**Maximum atomic spin moment, band gap on the k-point mesh and volume per atom of crystals of space group Cmmm that contain oxygen**

Here you find calculated maximum atomic spin moment, band gap on the k-point mesh and volume per atom for 13 crystals of space group Cmmm that contain oxygen. The method is PBE+U, and the program is VASP. A gap below 0.1 eV counts as zero.

| crystal | max. spin moment of an atom (μB) | gap on the k-point mesh (eV) | volume per atom (Å³) |
|---|---|---|---|
| BaLuMn2O6 | 3.64 | 0.00 | 11.8 |
| K2VW5O18 | 0.96 | 0.59 | 14.4 |
| Sr4TaCoO8 | 0.00 | 1.86 | 13.8 |
| KNi4O5F | 1.71 | 0.00 | 11.6 |
| Sr4VOsO8 | 1.20 | 0.00 | 14.0 |
| Sr2Ni2CuO5 | 0.00 | 0.00 | 13.5 |
| Ca2CrCu2O5 | 3.51 | 0.51 | 12.5 |
| Cr2FePtO6 | 4.28 | 0.00 | 11.1 |
| Sr4VMoO8 | 1.75 | 1.02 | 14.3 |
| Ba4TaFeO8 | 4.29 | 2.28 | 16.1 |
| SrEuZr2O6 | 6.73 | 1.37 | 14.2 |
| KVW2O9 | 0.00 | 0.50 | 14.0 |
| Ba2Y2Mn4O11 | 3.85 | 0.14 | 12.8 |

As a rule, a larger band gap on the k-point mesh comes with a larger volume per atom. There may be exceptions. Compare Ca2CrCu2O5 (band gap on the k-point mesh 0.51 eV, volume per atom 12.5 Å³) with Sr4VOsO8 (band gap on the k-point mesh 0.00 eV, volume per atom 14.0 Å³). Ca2CrCu2O5 has the larger band gap on the k-point mesh, yet the smaller volume per atom. The volume per atom spans from 11.1 Å³ for Cr2FePtO6 to 16.1 Å³ for Ba4TaFeO8.